Calculated values of maximum shift of a host atom and defect formation energy are given below for 9 point defects in crystals that contain silicon. All calculations used PET-OMat-S+D3(BJ) and were run in UPET.

```
crystal    crystal structure                                     defect  max. shift of a host atom (Å)  defect formation energy (eV)
BaSi2                 P4_332          Ag interstitial, cell of 49 atoms                          1.680                         1.978
TiSiC2                   R3m           C interstitial, cell of 29 atoms                          0.426                         1.481
CoSi                   P2_13           B interstitial, cell of 33 atoms                          0.298                         3.064
Si5GeN8                   Pm  N vacancy (site 1 of 8), cell of 27 atoms                          0.259                         4.114
SiGeSn2O8               P2/m        Sn-on-Si antisite, cell of 48 atoms                          0.216                         2.480
Si4SnC5                  R3m           H interstitial, cell of 41 atoms                          0.190                         0.942
Ge2SiN4                I-42d               Si vacancy, cell of 27 atoms                          0.151                        10.457
BaTiSi3O9              P-6c2          Ba interstitial, cell of 29 atoms                          0.135                         0.191
Si2GeN4                   Pm  N vacancy (site 4 of 8), cell of 27 atoms                          0.061                         5.183
```

The maximum shift of a host atom and the defect formation energy do not appear to be related in any consistent way here. Of the crystals listed, the Ag interstitial in BaSi2 has the largest maximum shift of a host atom (1.680 Å) and the N vacancy in Si2GeN4 the smallest (0.061 Å).

Energies are for neutral defects, referenced to the pure elements as the source and sink of atoms.